Table of density and lattice parameter a for crystals with the cubic perovskite structure that contain oxygen

This table reports the density and lattice parameter a of 10 crystals with the cubic perovskite structure that contain oxygen, calculated with SevenNet-0+D3(BJ) using SevenNet. As for the mean atomic mass, it is fixed by the formula and does not depend on the calculations.

| crystal | mean atomic mass (u) | density (g/cm³) | a (Å) |
|---|---|---|---|
| BaZrO3 | 55 | 6.06 | 4.23 |
| BaSnO3 | 61 | 7.01 | 4.16 |
| LaInO3 | 60 | 7.01 | 4.15 |
| SrHfO3 | 63 | 7.46 | 4.12 |
| KNbO3 | 36 | 4.55 | 4.04 |
| KTaO3 | 54 | 6.91 | 4.01 |
| BaTiO3 | 47 | 6.01 | 4.01 |
| NaTaO3 | 50 | 6.72 | 3.96 |
| PbGeO3 | 66 | 9.40 | 3.87 |
| YAlO3 | 33 | 5.41 | 3.69 |

Moving to entries with a higher mean atomic mass, one usually finds that the density is higher as well. One deviation concerns BaZrO3 and KTaO3, where the mean atomic mass is higher for BaZrO3 (55 u, compared with 54 u for KTaO3) but the density of BaZrO3 (6.06 g/cm³) is lower than that of KTaO3 (6.91 g/cm³). Despite its heavier atoms, BaZrO3 is less dense than KTaO3. The reason is the larger room each atom of BaZrO3 occupies, 15.155 Å³ compared with 12.889 Å³, since density is mean atomic mass over volume per atom.